Here I report calculated net spin moment per atom, density of states near the Fermi level and work function for 9 films with (010) faces. All values come from r2SCAN calculations carried out in VASP. All structures were relaxed with PBE prior to the calculations reported here.

| crystal | crystal structure | film | net moment per atom (μB) | DOS within 0.2 eV of the Fermi level (states/eV per atom) | work function (eV) |
|---|---|---|---|---|---|
| La2Ni2SiC3(010) | – | 9 Å, Si at the surface | 0.1 | 0.4 | 4.21 |
| Cr2SbAs(010) | – | 7 Å, Sb at the surface | 1.5 | 0.5 | 5.04 |
| CoNi3Pd2(010) | Amm2 | 7.5 Å | 0.8 | 1.1 | 4.76 |
| CrAs(010) | – | 7 Å, As at the surface | 1.5 | 0.4 | 5.05 |
| Fe3CoNi2(010) | C2/m | 3.6 Å | 2.1 | 1.0 | 4.58 |
| CoNiCu(010) | Imm2 | 3.6 Å | 0.9 | 0.7 | 4.71 |
| CoNiCuSn(010) | P2_1/m | 4.3 Å | 0.5 | 0.7 | 4.58 |
| ZrTiCrN3(010) | Imm2 | 8.8 Å | 0.4 | 0.3 | 2.88 |
| Na2CuO2(010) | Immm | 9.1 Å | 0.2 | 0.1 | 3.25 |

Fe3CoNi2(010) shows the largest net spin moment per atom in the table, 2.1 μB, while La2Ni2SiC3(010) shows the smallest, 0.1 μB. Crystals with a larger net spin moment per atom tend to have a larger work function as well. Compare Fe3CoNi2(010) and CoNi3Pd2(010). The net spin moment per atom of Fe3CoNi2(010) is larger (2.1 μB against 0.8 μB), but its work function is smaller (4.58 eV against 4.76 eV), contrary to the tendency.